Computed formation energy and effective hole mass in crystals that contain gallium

Calculations with PBEsol in Quantum ESPRESSO give the formation energy and effective hole mass of the 21 crystals that contain gallium listed here.

```json
[
  {"crystal": "Ga2In3P5 (R3m)", "formation energy (eV/atom)": -0.2555, "hole mass (mₑ)": 0.159},
  {"crystal": "Sc3GaN4 (C2/c)", "formation energy (eV/atom)": -1.5777, "hole mass (mₑ)": 0.491},
  {"crystal": "ScAl2GaN4 (Pm)", "formation energy (eV/atom)": -1.2801, "hole mass (mₑ)": 3.054},
  {"crystal": "LiGaO2 (Pna2_1)", "formation energy (eV/atom)": -2.0748, "hole mass (mₑ)": 1.114},
  {"crystal": "LaGa2FeO6 (I-42m)", "formation energy (eV/atom)": -1.9854, "hole mass (mₑ)": 0.988},
  {"crystal": "Ga2InN3 (R3)", "formation energy (eV/atom)": -0.3735, "hole mass (mₑ)": 0.282},
  {"crystal": "Al3Ga3As2P4 (Pmm2)", "formation energy (eV/atom)": -0.4439, "hole mass (mₑ)": 0.241},
  {"crystal": "Sc5GaN6 (C2/m)", "formation energy (eV/atom)": -1.7526, "hole mass (mₑ)": 0.396},
  {"crystal": "YSc2Ga4InN8 (I-4m2)", "formation energy (eV/atom)": -0.8308, "hole mass (mₑ)": 1.466},
  {"crystal": "Al3Ga3InP7 (Cm)", "formation energy (eV/atom)": -0.4430, "hole mass (mₑ)": 0.283},
  {"crystal": "GaCuSi2O6 (C2/c)", "formation energy (eV/atom)": -2.1851, "hole mass (mₑ)": 4.843},
  {"crystal": "Sc3GaInN5 (Cm)", "formation energy (eV/atom)": -1.2218, "hole mass (mₑ)": 0.490},
  {"crystal": "ScAlGa2Se6 (R3)", "formation energy (eV/atom)": -0.7943, "hole mass (mₑ)": 0.992},
  {"crystal": "GaInN2 (Pmc2_1)", "formation energy (eV/atom)": -0.2972, "hole mass (mₑ)": 0.185},
  {"crystal": "GaIn2BN4 (P3m1)", "formation energy (eV/atom)": -0.0549, "hole mass (mₑ)": 0.243},
  {"crystal": "ScGa5N6 (R3)", "formation energy (eV/atom)": -0.7714, "hole mass (mₑ)": 0.552},
  {"crystal": "Ga5SbAs2P2 (I-4m2)", "formation energy (eV/atom)": -0.2737, "hole mass (mₑ)": 0.101},
  {"crystal": "Al5GaAs3P3 (P3m1)", "formation energy (eV/atom)": -0.4744, "hole mass (mₑ)": 0.278},
  {"crystal": "Al4GaInP6 (C222)", "formation energy (eV/atom)": -0.4813, "hole mass (mₑ)": 0.293},
  {"crystal": "Sc6Al4GaInN12 (P-1)", "formation energy (eV/atom)": -1.4412, "hole mass (mₑ)": 0.588},
  {"crystal": "AlGaO3 (C2/m)", "formation energy (eV/atom)": -2.4817, "hole mass (mₑ)": 4.167}
]
```

The effective hole mass ranges from 0.101 mₑ for Ga5SbAs2P2 to 4.843 mₑ for GaCuSi2O6. There is a tendency for the effective hole mass to be smaller where the formation energy is higher.

The trend does not hold everywhere. Compared with Sc5GaN6, ScAlGa2Se6 has a higher formation energy (-0.7943 eV/atom against -1.7526 eV/atom), but its effective hole mass is larger (0.992 mₑ against 0.396 mₑ). Of the crystals listed, 4 contain oxygen. Their mean effective hole mass is 2.778 mₑ, while that of the others is 0.594 mₑ.